# Crystals with the Heusler structure and their density and volume per atom

We calculated density and volume per atom for 12 crystals with the Heusler structure with CHGNet 0.3.0, using the chgnet package, and put the results in the table below. The mean atomic mass is fixed by the formula alone and isn't an output of the calculations.

| crystal | mean atomic mass (u) | density (g/cm³) | volume per atom (Å³) |
|---|---|---|---|
| LiAl2Rh | 40.95 | 4.97 | 13.7 |
| InFeCo2 | 72.13 | 8.96 | 13.4 |
| TiCo2Sn | 71.11 | 8.40 | 14.1 |
| VMn2Si | 47.23 | 6.90 | 11.4 |
| TiAl2Pt | 74.23 | 8.28 | 14.9 |
| MnRh2Ge | 83.35 | 9.80 | 14.1 |
| MnGaPt2 | 128.71 | 14.16 | 15.1 |
| AlFeCo2 | 50.17 | 7.19 | 11.6 |
| ScInAg2 | 93.88 | 7.92 | 19.7 |
| MnNi2Sn | 72.76 | 8.79 | 13.7 |
| FeCo2Ge | 61.59 | 8.70 | 11.7 |
| MnAlNi2 | 49.83 | 6.86 | 12.1 |

The largest volume per atom in the table belongs to ScInAg2, at 19.7 Å³, and the smallest to VMn2Si, at 11.4 Å³. There's a general trend here: the higher the mean atomic mass, the larger the volume per atom, more or less. FeCo2Ge and LiAl2Rh don't follow the trend. The mean atomic mass of FeCo2Ge is 61.59 u, that of LiAl2Rh 40.95 u, yet FeCo2Ge has the smaller volume per atom: 11.7 Å³ against 13.7 Å³. There's a further exception with TiCo2Sn and MnNi2Sn. The mean atomic mass of MnNi2Sn (72.76 u) is higher than that of TiCo2Sn (71.11 u), and yet the volume per atom of MnNi2Sn, 13.7 Å³, is smaller than that of TiCo2Sn, 14.1 Å³. Averaged over the 3 crystals that contain iron, volume per atom comes to 12.2 Å³. For all the others it's 14.3 Å³.